The table below lists the calculated Poisson's ratio and mean nearest-neighbour distance of 13 crystals of 5 elements, obtained with PET-MAD-S 1.6 in UPET.

| crystal | Poisson's ratio | mean nearest-neighbour distance (Å) |
|---|---|---|
| Cs4Ca4SbAs2P (I4mm) | 0.256 | 3.23 |
| Cd6Hg2Te6SeS (R3m) | 0.353 | 2.72 |
| Al2GaCd3Sb3Te3 (Cm) | 0.296 | 2.71 |
| InCu2Pd2SnBi2 (P3m1) | 0.370 | 2.67 |
| ZnCdCu4Ge2Te8 (C2) | 0.313 | 2.59 |
| Ga2In4Sb3AsP2 (P1) | 0.274 | 2.53 |
| ZnCd3TeSeS2 (Pm) | 0.348 | 2.52 |
| CdCu2SnSe2S2 (Amm2) | 0.342 | 2.39 |
| ZnBeGe2As2P2 (C2) | 0.225 | 2.28 |
| Cu3AgGe4P4S4 (R3m) | 0.310 | 2.24 |
| YSc4AlIn2N8 (C2/m) | 0.243 | 2.23 |
| ZrHfSiGeO8 (P-1) | 0.270 | 1.86 |
| Ag3Te2C3SN3 (Cm) | 0.402 | 1.62 |

For this set, knowing mean nearest-neighbour distance tells us little about Poisson's ratio. If only the 3 crystals that contain arsenic are taken, the mean Poisson's ratio is 0.252. Without them it is 0.325.

Calculations of this kind do not show whether all of these crystals can be made, and some of them exist only on paper.